Below are the ionisation energy, electron affinity, band gap and net spin moment per atom of 6 sheets that contain chromium. All values were calculated with r2SCAN+rVV10 using VASP. All geometries come from an earlier relaxation with rev-vdW-DF2.

| crystal | form | ionisation energy (eV) | electron affinity (eV) | band gap (eV) | net moment per atom (μB) |
|---|---|---|---|---|---|
| CrCl3 | 2 layers | 7.369 | 4.926 | 2.442 | 0.8 |
| CrBr3 | 2 layers | 6.902 | 4.863 | 2.039 | 0.8 |
| CrClO | 2 layers | 6.412 | 4.953 | 1.459 | 1.0 |
| CrPS4 | 2 layers | 6.096 | 4.902 | 1.194 | 0.5 |
| CrBrO | 2 layers | 5.975 | 4.778 | 1.197 | 1.0 |
| CrSiTe3 | single layer | 5.175 | 4.418 | 0.757 | 0.6 |

Where the band gap is larger, the ionisation energy is usually higher too. Compare CrBrO with CrPS4. The band gap is larger for CrBrO (1.197 eV against 1.194 eV), but the ionisation energy of CrBrO is lower (5.975 eV against 6.096 eV).